In this example we look at 8 crystals that contain carbon. For each of them the table gives the longitudinal speed of sound, minimum optical phonon frequency and elastic constant C13, all calculated with SevenNet-l3i5 using SevenNet 0.13.0.

\begin{tabular}{lrrr}
\hline
crystal & longitudinal speed of sound (km/s) & min. optical phonon at Γ (cm⁻¹) & C13 (GPa) \\
\hline
Nb2Al3C4 (P6\_3/mmc) & 8.115 & 51 & 120.4 \\
TiMo2C3 (P-6m2) & 8.243 & 69 & 194.0 \\
Ta2VCN2 (P3m1) & 6.383 & 90 & 157.4 \\
ZrNbC2 (P4/nmm) & 8.057 & 109 & 95.7 \\
HfNb2C3 (P-3m1) & 7.239 & 110 & 179.7 \\
Mo2GeC (P-6m2) & 5.744 & 112 & 141.6 \\
Zr2HfCN2 (I4/mmm) & 6.973 & 134 & 133.0 \\
NbCrC (P3m1) & 6.284 & 156 & 180.7 \\
\hline
\end{tabular}

Reading down the column, we find that the minimum optical phonon frequency is highest for NbCrC, at 156 cm⁻¹, and lowest for Nb2Al3C4, at 51 cm⁻¹. There is a clear inverse trend between the longitudinal speed of sound and the minimum optical phonon frequency. On the whole, the crystals with a higher longitudinal speed of sound show a lower minimum optical phonon frequency. An exception can be found in HfNb2C3 and Ta2VCN2. With 7.239 km/s, HfNb2C3 has a higher longitudinal speed of sound than Ta2VCN2 with 6.383 km/s, yet its minimum optical phonon frequency (110 cm⁻¹) is higher than the minimum optical phonon frequency of Ta2VCN2 (90 cm⁻¹). The longitudinal speed of sound of Nb2Al3C4 (8.115 km/s) is almost equal to that of ZrNbC2 (8.057 km/s), and yet their values of minimum optical phonon frequency are clearly apart: 51 cm⁻¹ for Nb2Al3C4 and 109 cm⁻¹ for ZrNbC2.